## Log entry: density, minimum direct gap and mean nearest-neighbour distance of crystals that contain titanium

This entry collects density, minimum direct gap and mean nearest-neighbour distance of 10 crystals that contain titanium. We calculated everything with LDA, using SIESTA. Mean atomic mass comes straight from the formula, not from the calculations.

```
crystal,structure,density (g/cm³),minimum direct gap (eV),mean nearest-neighbour distance (Å),mean atomic mass (u)
TiSnPb2O6,P4/mmm,8.897,1.800,2.1194,67.7
Sr2HfTiO6,Fm-3m,6.638,2.485,2.1156,49.8
HfTiO4,P2_12_12,7.423,2.790,1.9337,48.4
TiCu4S4,I-42m,4.843,1.787,2.2677,47.8
TiSnN2Cl2,Pmm2,4.269,1.371,2.1869,44.2
BaSrTi2O6,Amm2,5.825,2.128,2.0726,41.7
BaSrTi2O6,Pmm2,5.802,2.062,2.0826,41.7
CdTiO3,Pna2_1,6.493,2.259,1.9843,41.7
HfTi2O6,I4/mmm,7.256,1.262,2.0829,41.1
TiSiN2O,Cc,2.887,2.515,1.7033,24.0
```

In most cases the crystal with the larger minimum direct gap has the smaller mean nearest-neighbour distance. Compare TiSnPb2O6 with HfTi2O6: minimum direct gap is 1.800 eV and 1.262 eV, mean nearest-neighbour distance is 2.1194 Å and 2.0829 Å. So TiSnPb2O6 has the larger minimum direct gap but the larger mean nearest-neighbour distance. HfTiO4 comes out with the largest minimum direct gap, 2.790 eV. The smallest minimum direct gap belongs to HfTi2O6, at 1.262 eV.